### Calculated shear modulus, Poisson's ratio and transverse speed of sound for crystals of space group C2

Here we have 9 crystals of space group C2, and the table gives their shear modulus, Poisson's ratio and transverse speed of sound as we calculate them with MACE-MPA-0 in MACE. We work out the mean atomic mass from the formula, so it isn't a result of the calculations.

| crystal | shear modulus (GPa) | Poisson's ratio | mean atomic mass (u) | transverse speed of sound (km/s) |
|---|---|---|---|---|
| AuPd5C2 | 29.4 | 0.39 | 94.1 | 1.614 |
| Al2Cu2SeS3 | 29.5 | 0.32 | 44.5 | 2.798 |
| Li2ZnSiSe2S2 | 19.3 | 0.29 | 41.2 | 2.446 |
| Li4Al3GaO8 | 51.2 | 0.26 | 19.2 | 4.235 |
| CoNiCu | 82.1 | 0.30 | 60.4 | 3.037 |
| FeCuP2O7 | 29.9 | 0.35 | 26.7 | 2.784 |
| Li4C2SO5 | 21.1 | 0.26 | 13.7 | 3.247 |
| Al8Cu3Ru | 41.8 | 0.34 | 42.3 | 3.001 |
| Zn2HgO3 | 28.2 | 0.38 | 63.2 | 1.954 |

The transverse speed of sound runs from 1.614 km/s for AuPd5C2 up to 4.235 km/s for Li4Al3GaO8. The table shows a clear tendency. Crystals whose transverse speed of sound is higher mostly have a Poisson's ratio that is lower. Al8Cu3Ru breaks this: its transverse speed of sound is 3.001 km/s against 2.446 km/s for Li2ZnSiSe2S2, so it has the higher transverse speed of sound, yet its Poisson's ratio of 0.34 is higher than the 0.29 of Li2ZnSiSe2S2. We get a mean transverse speed of sound of 3.345 km/s for the 3 crystals that contain aluminium and 2.514 km/s for all the others.